For 15 crystals that contain lanthanum, the volume per atom, band gap and formation energy were calculated with r2SCAN+rVV10, using VASP 6.6.1, and are listed in the table.

| crystal | structure | volume per atom (Å³) | band gap (eV) | formation energy (eV/atom) |
|---|---|---|---|---|
| LaAg | CsCl type | 27.31 | 0.000 | −0.2564 |
| LaC6 | Pm-3m | 10.41 | 0.000 | 1.8600 |
| LaNi2Ge2 | I4/mmm | 17.18 | 0.000 | −0.7242 |
| LaCuO3 | cubic perovskite | 11.26 | 0.000 | −2.3520 |
| LaAlO3 | cubic perovskite | 10.77 | 3.995 | −3.7608 |
| LaAuO3 | cubic perovskite | 13.97 | 0.000 | −1.6649 |
| LaRu4Sb12 | Im-3 | 23.75 | 0.000 | −0.4232 |
| LaPbBi2 | P4/mmm | 30.82 | 0.000 | −0.6218 |
| LaPdSn | half-Heusler | 26.60 | 0.000 | −0.8668 |
| LaZn | CsCl type | 26.03 | 0.000 | −0.3264 |
| LaC2 | I4/mmm | 16.93 | 0.000 | −0.3911 |
| LaNbSi2O8 | I-4m2 | 11.78 | 2.668 | −3.1203 |
| LaGa6 | Pm-3m | 27.78 | 0.000 | 0.2230 |
| LaFeO3 | P4mm | 11.94 | 1.588 | −2.8353 |
| LaMgNO | P4/mmm | 15.21 | 0.578 | −2.0095 |

As a rule, the band gap is smaller where the formation energy is higher, though the trend is not strict. One exception is LaMgNO. Its formation energy of −2.0095 eV/atom is higher than the −2.3520 eV/atom of LaCuO3, but its band gap, 0.578 eV, is larger than that of LaCuO3, 0.000 eV. On average, the formation energy is −2.6238 eV/atom for the 6 crystals that contain oxygen, and −0.1697 eV/atom for the rest. Of all entries, LaAlO3 shows the lowest formation energy, −3.7608 eV/atom, while LaC6 shows the highest, 1.8600 eV/atom.